**Results for films with (001) faces: density of states near the Fermi level and net spin moment per atom**

The table lists the calculated density of states near the Fermi level and net spin moment per atom of 6 films with (001) faces. All values were obtained with PBEsol in FLEUR MaX-R8.1. All calculations were performed on structures previously relaxed with LDA.

| crystal | crystal structure | film | DOS within 0.2 eV of the Fermi level (states/eV per atom) | net moment per atom (μB) |
|---|---|---|---|---|
| Ni2CuPt2Ir(001) | – | 12 Å, Ir at the surface | 1.445 | 0.19 |
| CoNi2CuPt2(001) | – | 12 Å, Co at the surface | 1.281 | 0.54 |
| MnFeSe2(001) | – | 10 Å, Fe at the surface | 1.149 | 1.75 |
| MnSe(001) | – | 10 Å, Mn at the surface | 0.755 | 2.04 |
| MnZnSe2(001) | – | 10 Å, Zn at the surface | 0.387 | 1.07 |
| GdN(001) | rock salt | 9.8 Å | 0.031 | 3.50 |

The net spin moments per atom and densities of states near the Fermi level in the table are broadly anticorrelated: crystals with a larger net spin moment per atom mostly show a lower density of states near the Fermi level. An exception to this trend is MnFeSe2(001): its net spin moment per atom is larger than that of MnZnSe2(001) (1.75 μB vs 1.07 μB), yet its density of states near the Fermi level is higher (1.149 states/eV per atom vs 0.387 states/eV per atom). The density of states near the Fermi level ranges from 0.031 states/eV per atom for GdN(001) to 1.445 states/eV per atom for Ni2CuPt2Ir(001).